**Calculated minimum direct gaps for crystals of space group P3m1**

I ran PBE calculations in GPAW 26.7.0 for 9 crystals of space group P3m1, and the table collects the resulting minimum direct gaps. Before these calculations, I had relaxed the crystal structures with PBEsol. The mean atomic mass in the table follows from the formula alone, not from any calculation.

```
crystal,minimum direct gap (eV),mean atomic mass (u)
Cd3SeS2,0.8,80.1
ZnHgPbS3,0.8,94.9
GePb2Te3,0.5,145.0
Zn2Cd2Te2SeS,0.7,90.2
AlGa2Sb2As,0.3,80.8
YAgSO,1.0,61.2
ScBiO3,1.4,60.4
Zn6Te5Se,0.8,92.4
LaYO3,4.5,55.2
```

- LaYO3 has the largest minimum direct gap here (4.5 eV), while AlGa2Sb2As sits at the other end with 0.3 eV.
- The mean atomic mass and the minimum direct gap largely move against each other: the higher the one, the smaller the other, as a rule.
- The tendency does not hold for ZnHgPbS3 compared with AlGa2Sb2As. Although the mean atomic mass of ZnHgPbS3 is higher (94.9 u against 80.8 u), its minimum direct gap, 0.8 eV, is larger than the 0.3 eV of AlGa2Sb2As.
- Averaging the minimum direct gap gives 2.3 eV for the 3 crystals that contain oxygen and 0.7 eV for all the others.